Below are net spin moment per atom and surface energy of 9 films with (101) faces. All values were calculated in Quantum ESPRESSO 7.5 with PBE.

| crystal | crystal structure | film | net moment per atom (μB) | surface energy (J/m²) |
|---|---|---|---|---|
| FeNi(101) | P4/mmm | 6.2 Å | 1.7 | 2.14 |
| MnGa(101) | P4/mmm | 13.1 Å | 1.4 | 1.23 |
| BaMn2As2(101) | I4/mmm | 11.2 Å | 1.0 | 0.79 |
| KFe2As2(101) | I4/mmm | 3.6 Å | 0.9 | 0.77 |
| Ni2Pd(101) | I4/mmm | 7.7 Å | 0.6 | 1.87 |
| SrCo2As2(101) | I4/mmm | 3.8 Å | 0.4 | 0.89 |
| LaCo2As2(101) | I4/mmm | 3.8 Å | 0.2 | 0.98 |
| CuRh2(101) | I4/mcm | 9.1 Å | 0.1 | 1.53 |
| BaCo2As2(101) | I4/mmm | 11.4 Å | 0.0 | 0.84 |

Across the table, net spin moment per atom and surface energy vary without a clear relation. The net spin moment per atom is largest for FeNi(101) (1.7 μB) and smallest for BaCo2As2(101) (0.0 μB).